The values of Drude plasma energy and c-axis product of resistivity and mean free path shown here for 8 crystals of two elements come from r2SCAN calculations carried out in VASP 6.6.1.

```
crystal           Drude plasma energy (eV)  c-axis product of resistivity and mean free path (×10⁻¹⁶ Ω m²)
TaAl (P4/mmm)                          5.5                                                           9.264
NbPt (NiAs type)                       4.8                                                          10.844
Pd2W (I4/mmm)                          2.0                                                          29.032
CsS2 (I4/mmm)                          2.3                                                          10.853
NiTc (P4/mmm)                          7.4                                                           4.960
Cu2Ir (I4/mmm)                         6.7                                                          18.472
AlAg (P4/mmm)                          8.2                                                           9.121
Al3W2 (I4/mmm)                         4.3                                                          17.884
```

- The c-axis product of resistivity and mean free path and the Drude plasma energy run roughly against each other in this table, in that a larger c-axis product of resistivity and mean free path usually comes with a lower Drude plasma energy.
- Comparing Cu2Ir and NbPt shows an exception. The c-axis product of resistivity and mean free path is larger for Cu2Ir (18.472 ×10⁻¹⁶ Ω m²) than for NbPt (10.844 ×10⁻¹⁶ Ω m²). The Drude plasma energy, however, is higher for Cu2Ir (6.7 eV) than for NbPt (4.8 eV).
- NbPt and CsS2 have almost the same c-axis product of resistivity and mean free path (10.844 ×10⁻¹⁶ Ω m² and 10.853 ×10⁻¹⁶ Ω m²), but their Drude plasma energy differs clearly: 4.8 eV against 2.3 eV.
- AlAg has the highest Drude plasma energy in the table, at 8.2 eV, while Pd2W has the lowest Drude plasma energy, at 2.0 eV.